The table below lists the work function, band gap, surface energy and density of states near the Fermi level of 10 films with (010) faces that contain bismuth, as calculated with PBEsol in GPAW.

| crystal | crystal structure | film | work function (eV) | band gap (eV) | surface energy (J/m²) | DOS within 0.2 eV of the Fermi level (states/eV per atom) |
|---|---|---|---|---|---|---|
| BiSbTe4(010) | C2/m | 6.9 Å | 4.688 | 0.00 | 0.35 | 0.57 |
| InAgBi(010) | Imm2 | 10.6 Å | 4.232 | 0.00 | 0.55 | 0.56 |
| Ga3Bi2As(010) | Imm2 | 19.4 Å | 4.207 | 0.00 | 0.42 | 0.04 |
| InCoAuBi(010) | Pmn2_1 | 21.3 Å | 4.203 | 0.00 | 1.02 | 0.69 |
| GaNi2Bi(010) | Pmc2_1 | 6.0 Å | 3.954 | 0.00 | 0.69 | 0.64 |
| Mg2Bi(010) | Amm2 | 7.1 Å | 3.938 | 0.00 | 0.52 | 0.48 |
| Ba2Bi3(010) | Immm | 7.8 Å | 3.897 | 0.00 | 0.55 | 1.02 |
| RhPbBi(010) | Ima2 | 6.7 Å | 3.878 | 0.00 | 0.48 | 0.43 |
| PbBi(010) | P2_1/m | 4.5 Å | 3.875 | 0.00 | 0.30 | 0.41 |
| Zr2GaBi(010) | Amm2 | 5.9 Å | 3.874 | 0.00 | 1.67 | 1.11 |

A higher density of states near the Fermi level is usually accompanied by a higher surface energy in this table. An exception is BiSbTe4(010) compared with Mg2Bi(010). Its density of states near the Fermi level is higher: 0.57 states/eV per atom versus 0.48 states/eV per atom. Its surface energy is lower: 0.35 J/m² versus 0.52 J/m². At the upper end of the range of surface energies stands Zr2GaBi(010) with 1.67 J/m², and at the lower end PbBi(010) with 0.30 J/m². The 3 crystals that contain gallium have a mean surface energy of 0.93 J/m², compared with 0.54 J/m² for the others.